We calculated the density, Poisson's ratio and transverse speed of sound of 10 crystals that contain gold with PBEsol, using VASP 6.6.1. The values are collected below.

```
crystal	density (g/cm³)	Poisson's ratio	transverse speed of sound (km/s)
Be5Au (F-43m)	7.175	0.167	4.2
ScAuTeS (Pmm2)	7.521	0.237	1.9
Ca2AuP (Heusler)	5.844	0.256	2.5
K4AgAuP2 (C2/m)	3.989	0.289	1.8
LiAlAu2 (Heusler)	11.911	0.348	1.8
InCu4Au (F-43m)	11.326	0.362	1.9
Sc3Au2Rh (P-3m1)	9.672	0.367	1.9
AlGaAu (P4mm)	9.077	0.368	1.7
Cd3Au (Cu3Au type)	11.564	0.431	1.1
NaAgAu2O2 (Cmme)	8.637	0.472	0.6
```

Sorting by transverse speed of sound roughly reverses the order by Poisson's ratio: a higher transverse speed of sound mostly goes with a lower Poisson's ratio. Sc3Au2Rh goes against this tendency. Its transverse speed of sound is higher than that of K4AgAuP2 (1.9 km/s against 1.8 km/s), yet its Poisson's ratio is higher (0.367 against 0.289). The highest Poisson's ratio in the table belongs to NaAgAu2O2 (0.472), the lowest to Be5Au (0.167).